Below are effective electron mass, band gap and volume per atom for 19 crystals that contain sulfur. Every value is a calculated result. The calculations used r2SCAN and were run in the unnamed plane-wave code.

```
crystal,electron mass (mₑ),band gap (eV),volume per atom (Å³)
SrMnSO6 (P312),1.32,1.931,11.682
LiCuS (P6_3/mmc),0.21,1.309,14.777
KSbS2 (C2/c),0.49,1.824,29.848
Cd6SeS5 (Cm),0.14,1.429,25.932
GaAuSnS4 (I-4),0.19,1.266,23.728
Na3TaSe3S (R3m),2.16,3.133,44.050
ZrS2 (Pnma),0.81,0.711,18.149
Al2Se2S (Imm2),0.38,2.745,24.377
Ge3SnSe2S6 (P1),0.48,2.416,26.441
YS2 (C2/m),0.44,2.211,22.979
Zn3HgSe2S2 (P3m1),0.13,1.182,22.610
Zn3Cd2SeS4 (I-4m2),0.17,1.762,22.331
Zn3BeS4 (P-43m),0.25,3.394,18.183
In3TlS4 (I-42m),0.56,0.463,25.898
Cd2HgSeS2 (Cm),0.08,0.713,26.704
Cu2GeSe2S (Cmc2_1),0.07,0.305,20.397
Hf4TeSe2S5 (Cm),0.28,0.316,25.061
Be3HgTe2S2 (R3m),0.24,1.178,21.302
Ga2InAg3S6 (C2/m),0.19,1.398,21.568
```

In this table, the volume per atom and the band gap show no clear relation. The volume per atom is largest for Na3TaSe3S (44.050 Å³) and smallest for SrMnSO6 (11.682 Å³). Ge3SnSe2S6 and Cd2HgSeS2 have nearly the same volume per atom, 26.441 Å³ and 26.704 Å³. Their band gap differs clearly, with 2.416 eV for Ge3SnSe2S6 and 0.713 eV for Cd2HgSeS2.

These calculations do not show whether all of the crystals can be made. Some of them exist only on paper.